# Net spin moments per atom of crystals of four elements

For 17 crystals of four elements I calculated the net spin moments per atom with HSEsol, running the calculations in the unnamed code. The table lists the results. I took the crystal structures as relaxed with PBE and did not relax them again. Unlike the other columns, the mean atomic mass needs no calculation beyond the formula. Some of the crystals in this data set exist only on paper, and calculations like these do not show which of them can be made.

```
crystal     structure  net moment per atom (μB)  mean atomic mass (u)
Li4MnCo3O8       R-3m                      0.12                  24.2
GaInCuO4          R3m                      0.14                  44.6
KTi2TaO6         P4mm                      0.20                  41.2
La2NiSiO6         P-1                      0.20                  46.1
Sr2HfFeO6       Fm-3m                      0.20                  50.6
Ba2NiMoO6       Fm-3m                      0.20                  52.5
Ba2CoMoO6       Fm-3m                      0.30                  52.6
NiCuRh2F12        P-1                      0.31                  34.8
BaRu2SnO6        Imm2                      0.40                  55.4
BaSrRu2O6        Imm2                      0.40                  52.3
La2FeSiO6         P-1                      0.40                  45.8
La4MnS6O       P6_3mc                      0.42                  68.2
Ba4FeNiO8          Pc                      0.43                  56.6
FeBiSO2          P4mm                      1.00                  65.8
GdTaP2Cl2        R-3m                      1.17                  78.5
DyTlTeSe          R3m                      1.22                 143.4
Gd2AlGaO6         R-3                      1.40                  50.7
```

I find the largest net spin moment per atom for Gd2AlGaO6 (1.40 μB) and the smallest net spin moment per atom for Li4MnCo3O8 (0.12 μB). Most crystals with a larger net spin moment per atom also come out with a higher mean atomic mass. Against this tendency, the mean atomic mass of La2FeSiO6 (45.8 u) is lower than that of Ba2NiMoO6 (52.5 u), although La2FeSiO6 has a larger net spin moment per atom (0.40 μB against 0.20 μB). Of the crystals in the table, 14 contain oxygen. Their mean net spin moment per atom is 0.41 μB, while the others average 0.90 μB.